We start from 7 crystals that contain germanium. For each of them the table gives the net spin moment per atom and bulk modulus, calculated at the PBEsol level with the unnamed code.

```
crystal	net moment per atom (μB)	bulk modulus (GPa)
AlFe6Ge2 (P-62m)	1.32	171.5
Mn2CoIrGe2 (P-6m2)	0.98	174.9
CrFeCoGe (F-43m)	0.75	241.5
MnCoIrGe (F-43m)	1.25	235.2
Ga2Ni9Ge (P-3m1)	0.15	211.3
FeGe2 (P4/mmm)	0.05	141.5
Mn3Ge (Pm-3n)	0.54	245.0
```

The bulk modulus does not follow the net spin moment per atom in any recognisable way in this set.